### Computed distance to the site's neighbours, change in volume per atom and substitution energy of selected point defects in crystals that contain phosphorus

The data set contains 6 point defects in crystals that contain phosphorus. For each, the distance to the site's neighbours, change in volume per atom and substitution energy were calculated with PET-MAD-S 1.6+D3(BJ), using UPET.

| crystal | crystal structure | defect | mean distance to neighbours (Å) | change in volume (%) | substitution energy (eV) |
|---|---|---|---|---|---|
| Au2P3 | C2/m | Cd-doped, cell of 30 atoms | 2.48 | 1.08 | 0.1 |
| Ga4AsP3 | Amm2 | Zn-doped, cell of 32 atoms | 2.35 | -0.18 | 0.6 |
| InP | zinc blende | Si-doped, cell of 32 atoms | 2.29 | -2.01 | 0.6 |
| Ga2AsP | Pm | Si-doped, cell of 24 atoms | 2.35 | -0.18 | 1.3 |
| GaBP2 | R3m | Sn-doped, cell of 28 atoms | 2.41 | 1.85 | 1.5 |
| Al2GaAs2P | P3m1 | Si-doped, cell of 24 atoms | 2.38 | 0.35 | 2.2 |

Cd-doped Au2P3 shows the largest distance to the site's neighbours in the set, 2.48 Å, while Si-doped InP shows the smallest, 2.29 Å. Across the table, the distance to the site's neighbours mostly rises with the change in volume per atom, though not in every case. One case that departs from this is Sn-doped GaBP2, whose change in volume per atom of 1.85 % exceeds the 1.08 % of Cd-doped Au2P3, while its distance to the site's neighbours of 2.41 Å is smaller than the 2.48 Å of Cd-doped Au2P3. The energies listed refer to neutral defects, for which atoms are exchanged with the pure elements.